The band gap and volume per atom of 10 crystals of space group C2/m are given below. These values come from calculations with optB88-vdW in SIESTA. The mean atomic mass is not a calculated result. It follows directly from the chemical formula.

```
crystal,band gap (eV),mean atomic mass (u),volume per atom (Å³)
Sr2SnPbO6,0.724,59.71,14.81
Hf3Nb3C2N4,0.000,74.52,11.55
Zr5WN6,0.000,60.33,11.88
Ag2Pd3Sn,0.000,108.95,17.13
HfTi3O8,1.879,37.51,11.11
CdSbS3,0.627,66.07,25.01
ZrSnN2Cl2,1.064,51.47,18.11
BaC2,2.087,53.78,23.23
Sr2ZrHfO6,3.700,54.09,14.01
Cd3Ag2Sn,0.000,111.95,21.34
```

There is a general trend between the band gap and the mean atomic mass. It is not strict, but a larger band gap mostly means a lower mean atomic mass. Sr2ZrHfO6 and HfTi3O8 run against this tendency. Although Sr2ZrHfO6 has the larger band gap (3.700 eV, compared with 1.879 eV for HfTi3O8), its mean atomic mass of 54.09 u is higher than the 37.51 u of HfTi3O8. Some crystals here contain oxygen, namely 3 of them. Their band gap averages 2.101 eV. The rest average 0.540 eV.